# Results for crystals of space group I-4: volume per atom and minimum optical phonon frequency

In UPET 0.3.1, we ran PET-OMat-S+D3(BJ) calculations on 6 crystals of space group I-4. The table holds the resulting volume per atom and minimum optical phonon frequency. The mean atomic mass in the table is not a result of the calculations. It follows directly from the chemical formula.

| crystal | mean atomic mass (u) | volume per atom (Å³) | min. optical phonon at Γ (cm⁻¹) |
|---|---|---|---|
| CsZnPS4 | 51.07 | 29.3 | 17 |
| In5AsP4 | 77.29 | 26.1 | 67 |
| Cu2SiPbSe4 | 84.78 | 24.2 | 23 |
| Al5As4P | 46.56 | 22.2 | 111 |
| LaPS4 | 49.69 | 20.7 | 49 |
| YGa2InN4 | 49.90 | 14.0 | 140 |

Of all crystals in the table, YGa2InN4 has the highest minimum optical phonon frequency (140 cm⁻¹), and CsZnPS4 has the lowest minimum optical phonon frequency (17 cm⁻¹). Crystals with a higher minimum optical phonon frequency tend to have a smaller volume per atom. One exception is In5AsP4, whose minimum optical phonon frequency of 67 cm⁻¹ is higher than the 23 cm⁻¹ of Cu2SiPbSe4, whilst its volume per atom, 26.1 Å³, is larger than 24.2 Å³. Whether all of these crystals can be made is not something these calculations can show. Some exist only as computed structures.